# Drude plasma energy and shear modulus, computed for crystals of the CsCl type

Here are 13 crystals of the CsCl type, and for each one we've got the Drude plasma energy and shear modulus, computed with LDA using VASP.

| crystal | Drude plasma energy (eV) | shear modulus (GPa) |
|---|---|---|
| MgRh | 7.1 | 67 |
| NbMo | 8.8 | 93 |
| LiAg | 7.9 | 17 |
| VCr | 7.8 | 65 |
| CuPd | 6.1 | 56 |
| AlRh | 5.0 | 103 |
| TaNb | 9.5 | 50 |
| AlCo | 4.2 | 123 |
| AlNi | 7.4 | 83 |
| TiRu | 5.2 | 118 |
| ScCd | 4.1 | 38 |
| AlIr | 4.4 | 102 |
| AlRu | 8.0 | 120 |

There's no obvious trend connecting shear modulus with Drude plasma energy in these data. Here Drude plasma energy neither rises nor falls all the way as one element moves down its group: AlCo 4.2 eV, AlRh 5.0 eV, AlIr 4.4 eV.